Computed electron affinity and minimum direct gap for films that contain nitrogen

Table 1 lists the electron affinity and minimum direct gap of 8 films that contain nitrogen, calculated at the BLYP level with SIESTA. Prior to these calculations, all structures were relaxed with PBE.

\begin{tabular}{lrrrr}
\hline
crystal & crystal structure & film & electron affinity (eV) & minimum direct gap (eV) \\
\hline
ScAl2N3(10-10) & P-3m1 & 9.1 Å & 2.376 & 1.5 \\
CaZrPN(11-20) & R3m & 5.3 Å & 2.152 & 1.2 \\
YScInN3(11-20) & P3m1 & 10.1 Å & 2.208 & 1.0 \\
B4AsPN2(11-20) & R3m & 5.9 Å & 3.732 & 1.0 \\
AlGaIn2N4(010) & Cm & 5.0 Å & 4.255 & 0.7 \\
ZnGeN2(11-20) & R3m & 9.7 Å & 4.748 & 0.3 \\
In2PN(110) & – & 8 Å, N at the surface & 4.289 & 0.2 \\
YSc4N5(010) & Immm & 9.2 Å & 2.655 & 0.2 \\
\hline
\end{tabular}

A larger electron affinity mostly goes together with a smaller minimum direct gap. For AlGaIn2N4(010) and YSc4N5(010), the trend does not hold: the electron affinity is 4.255 eV for AlGaIn2N4(010) and 2.655 eV for YSc4N5(010), whereas the minimum direct gap is 0.7 eV and 0.2 eV, respectively, so the minimum direct gap of AlGaIn2N4(010) is larger.